Ionisation energy and electron affinity, calculated for films that contain oxygen

Calculated with r2SCAN+D3(BJ)-ATM in the unnamed plane-wave code, the ionisation energy and electron affinity of 17 films that contain oxygen are listed here.

| crystal | crystal structure | film | ionisation energy (eV) | electron affinity (eV) |
|---|---|---|---|---|
| SiGeO4(100) | Cmmm | 12.3 Å | 8.422 | 4.67 |
| ScVO4(001) | I4_1/a | 7.9 Å | 8.139 | 5.37 |
| SrTa2O6(11-20) | P-31m | 10.6 Å | 7.988 | 3.29 |
| GeO2(101) | rutile | 12.1 Å | 7.679 | 5.22 |
| Ca2Ge3O8(110) | C2/m | 5.1 Å | 7.247 | 3.43 |
| LiTaO3(11-20) | R3c | 10.4 Å | 7.241 | 3.23 |
| Li2TaNbO6(11-20) | R-3 | 7.7 Å | 7.212 | 4.00 |
| HfO2(101) | P4_2/nmc | 14.6 Å | 7.054 | 2.27 |
| KBrO3(11-20) | R3m | 11.8 Å | 6.770 | 2.26 |
| TaNbO5(010) | P2_1/m | 9.6 Å | 6.448 | 3.91 |
| La2O3(0001) | P-3m1 | 6.2 Å | 5.802 | 1.39 |
| ZnAlNO(100) | Pca2_1 | 5.5 Å | 5.628 | 3.06 |
| Mg3Cd2O5(010) | Immm | 4.4 Å | 5.213 | 3.02 |
| Li2O(311) | antifluorite | 9.7 Å | 4.285 | 1.25 |
| SrCa4O5(010) | C2/m | 3.4 Å | 3.774 | 1.09 |
| Na2LiRh3O6(010) | C2/m | 9.4 Å | 3.630 | 3.45 |
| Mg4VO5(001) | I4/m | 6.4 Å | 1.888 | 1.51 |

At the ends of the electron affinity range stand SrCa4O5(010), with 1.09 eV, and ScVO4(001), with 5.37 eV. Ionisation energy and electron affinity tend to rise together in this table.

An exception is KBrO3(11-20). Its ionisation energy, 6.770 eV, is higher than that of Na2LiRh3O6(010), 3.630 eV, but its electron affinity, 2.26 eV, is smaller than the 3.45 eV of Na2LiRh3O6(010). The 3 crystals that contain germanium have a mean electron affinity of 4.44 eV, the others one of 2.79 eV. The ionisation energy hardly separates ScVO4(001) (8.139 eV) from SrTa2O6(11-20) (7.988 eV). Their electron affinities, 5.37 eV and 3.29 eV, are clearly apart.